### Calculated transverse speed of sound, volume per atom and elastic constant C44 for crystals of space group P3m1 that contain antimony

This record gives calculated transverse speed of sound, volume per atom and elastic constant C44 for 8 crystals of space group P3m1 that contain antimony. The calculations were run in MACE 0.3.16 with MACE-MPA-0.

| crystal | transverse speed of sound (km/s) | volume per atom (Å³) | C44 (GPa) |
|---|---|---|---|
| In6SbAs5 | 1.885 | 30.8 | 16 |
| Al3SbAsP | 2.985 | 24.2 | 29 |
| Ga3SbP2 | 2.644 | 23.6 | 31 |
| GaIn5SbAs5 | 1.991 | 29.7 | 18 |
| AlGa2Sb3 | 2.276 | 29.8 | 22 |
| AlGa5SbAs5 | 2.465 | 24.6 | 25 |
| TiMnSbAs | 2.705 | 18.9 | 84 |
| InNi2AgSb | 2.133 | 17.5 | 40 |

As a rule, where the elastic constant C44 was higher, the volume per atom was smaller. The trend did not hold for AlGa2Sb3 compared with GaIn5SbAs5. Although AlGa2Sb3 had the higher elastic constant C44 (22 GPa versus 18 GPa), its volume per atom (29.8 Å³) was larger than that of GaIn5SbAs5 (29.7 Å³). The volume per atom ranged from 17.5 Å³ for InNi2AgSb to 30.8 Å³ for In6SbAs5.